# Table of formation energy, mean nearest-neighbour distance, extinction coefficient at 193 nm and refractive index at 589 nm for crystals that contain sulfur

The table below gives calculated formation energy, mean nearest-neighbour distance, extinction coefficient at 193 nm and refractive index at 589 nm for 6 crystals that contain sulfur, obtained with HSE06 as implemented in VASP.

```
crystal       structure  formation energy (eV/atom)  mean nearest-neighbour distance (Å)  extinction coefficient at 193 nm  refractive index at 589 nm
Mg3ZnSe2S2           Pm                       −1.32                                 2.43                               1.3                         2.2
Al2TeSeS             Cc                       −0.94                                 2.37                               2.0                         2.4
AlGa2Ag3S6         P31c                       −0.58                                 2.42                               1.7                         2.9
Mg3ZnS4           P-43m                       −1.39                                 2.40                               0.9                         2.1
Ga3InS6              P1                       −0.74                                 2.27                               1.5                         2.4
Mg4GaInAg2S8       Amm2                       −1.07                                 2.41                               1.0                         2.2
```

On the whole, extinction coefficient at 193 nm and refractive index at 589 nm rise together: where the extinction coefficient at 193 nm is higher, the refractive index at 589 nm tends to be higher as well. One counter-example is Al2TeSeS, whose extinction coefficient at 193 nm of 2.0 is higher than the 1.7 of AlGa2Ag3S6. Even so, its refractive index at 589 nm is lower, at 2.4 compared with 2.9. The values of extinction coefficient at 193 nm span from 0.9 (Mg3ZnS4) up to 2.0 (Al2TeSeS). The 3 crystals that contain magnesium have a mean extinction coefficient at 193 nm of 1.1. For the remaining entries the mean is 1.7.